### Results for crystals of two elements: Young's modulus and transverse speed of sound

The Young's modulus and transverse speed of sound in this table rest on calculations with HISS in the unnamed plane-wave code and cover 8 crystals of two elements.

| crystal | structure | Young's modulus (GPa) | transverse speed of sound (km/s) |
|---|---|---|---|
| In2Pd | antifluorite | 75.0 | 1.8 |
| NbAu3 | P4/mmm | 133.4 | 1.7 |
| Na3P | ReO3 type | 18.4 | 2.7 |
| AlAg | WC type | 111.6 | 2.5 |
| ScCo | CsCl type | 249.9 | 4.2 |
| MgS | wurtzite | 58.0 | 3.2 |
| ZnS | wurtzite | 97.0 | 3.0 |
| Au3N | ReO3 type | 86.7 | 1.6 |

The table places ScCo at the top in transverse speed of sound with 4.2 km/s and Au3N at the bottom with 1.6 km/s. In these crystals, the transverse speed of sound does not follow the Young's modulus in any clear way.